Fermi velocity, volume per atom and density of crystals of space group P4mm

Values of Fermi velocity, volume per atom and density for 8 crystals of space group P4mm are given below. They were computed with the unnamed code using PBEsol. Unlike the other columns, mean atomic mass does not come from the calculations but from the formula.

```
crystal   mean Fermi velocity (×10⁵ m/s)  mean atomic mass (u)  volume per atom (Å³)  density (g/cm³)
Ti2AlCu                            2.401                    47                  14.9            5.206
TiCuIrW                            2.545                   122                  14.3           14.185
CuPtMo2                            2.765                   113                  14.4           12.972
TiTaAlRh                           2.978                    90                  15.5            9.588
Hf2InAg                            3.761                   145                  20.3           11.864
ZnPdRuPb                           4.786                   120                  16.0           12.422
NiCu2Ag                            5.017                    73                  12.4            9.829
InNi2Bi                            5.147                   110                  17.3           10.573
```

Density ranges from 5.206 g/cm³ for Ti2AlCu to 14.185 g/cm³ for TiCuIrW. The data show a general tendency for mean atomic mass to increase as density increases. CuPtMo2 and Hf2InAg do not follow this tendency. The density of CuPtMo2 is higher (12.972 g/cm³ vs. 11.864 g/cm³), yet its mean atomic mass is lower than that of Hf2InAg (113 u vs. 145 u). Hf2InAg is less dense than CuPtMo2 even though its atoms are heavier. The reason is that they take up more room: 20.3 Å³ per atom against 14.4 Å³.